# Crystals of space group P3m1: Debye temperature, longitudinal speed of sound and Poisson's ratio

Below are Debye temperature, longitudinal speed of sound and Poisson's ratio for 14 crystals of space group P3m1. They come from calculations with PBEsol, carried out in the unnamed code. Unlike the other columns, the mean atomic mass is taken from the formula rather than calculated.

| crystal | elastic Debye temperature (K) | longitudinal speed of sound (km/s) | Poisson's ratio | mean atomic mass (u) |
|---|---|---|---|---|
| Si5Sn | 444 | 6.583 | 0.2562 | 43 |
| MgZnO2 | 465 | 6.635 | 0.3525 | 30 |
| Sc3Ga2InN6 | 645 | 7.703 | 0.2735 | 39 |
| CoNiCu | 475 | 5.952 | 0.3062 | 60 |
| GaBSb2 | 300 | 4.525 | 0.2625 | 81 |
| TiV2MoN4 | 919 | 9.701 | 0.2208 | 38 |
| B3Sb2As | 522 | 6.412 | 0.1683 | 58 |
| Al2GaInSb4 | 241 | 4.103 | 0.2800 | 91 |
| CuAuPd2 | 276 | 4.376 | 0.3669 | 118 |
| GaAl3As4 | 361 | 5.491 | 0.2688 | 56 |
| Ga2InBi2P | 181 | 3.255 | 0.3203 | 117 |
| Ag2RhIr | 308 | 4.570 | 0.3352 | 128 |
| Cu2AgRh | 339 | 4.955 | 0.3454 | 84 |
| ScInN2 | 461 | 6.526 | 0.3252 | 47 |

The Debye temperature is highest for TiV2MoN4, with 919 K, and lowest for Ga2InBi2P, with 181 K. There is a tendency for longitudinal speed of sound and Debye temperature to go up together, with some exceptions.

Compare Si5Sn and CoNiCu: longitudinal speed of sound 6.583 km/s and 5.952 km/s, Debye temperature 444 K and 475 K. Here the crystal with the higher longitudinal speed of sound has the lower Debye temperature, against the trend. Taking the 3 crystals that contain nitrogen separately, their mean Debye temperature comes to 675 K, while the others average 356 K.